The table lists the elastic constant C12, transverse speed of sound and elastic constant C33 of 12 crystals that contain aluminium. All values come from calculations with PBEsol in Quantum ESPRESSO.

| crystal | structure | C12 (GPa) | transverse speed of sound (km/s) | C33 (GPa) |
|---|---|---|---|---|
| AlInHgSe4 | I-4 | 21.2 | 1.68 | 45.80 |
| AlGa2SbAs2 | I-4m2 | 24.9 | 2.74 | 95.69 |
| AlIn3P4 | P-4m2 | 33.1 | 2.86 | 101.17 |
| AlGaSbP | P3m1 | 44.2 | 2.94 | 140.72 |
| GaAlAs2 | P3m1 | 48.1 | 2.98 | 151.56 |
| AlIn2As3 | P-3m1 | 54.8 | 1.99 | 96.63 |
| Al3As2N | I-4m2 | 55.8 | 3.50 | 110.96 |
| AlNiCu | P3m1 | 109.5 | 2.96 | 307.72 |
| TaAlPb2O6 | P4/mmm | 111.0 | 3.35 | 301.26 |
| Sc2AlN3 | P3m1 | 111.2 | 3.91 | 303.36 |
| Al5GaN6 | P31m | 135.4 | 5.58 | 369.11 |
| SrTiAl2O6 | P4/mmm | 141.7 | 5.13 | 380.54 |

The elastic constant C12 and the elastic constant C33 mostly rise together: a higher elastic constant C12 usually comes with a higher elastic constant C33. Against the trend, the elastic constant C33 of AlIn2As3 is lower than that of AlGaSbP, 96.63 GPa against 140.72 GPa, although its elastic constant C12 is higher, 54.8 GPa against 44.2 GPa.

Averaged over the 3 crystals that contain indium, the elastic constant C12 is 36.4 GPa. The remaining crystals average 86.9 GPa. The table places SrTiAl2O6 at the top in elastic constant C12 with 141.7 GPa and AlInHgSe4 at the bottom with 21.2 GPa.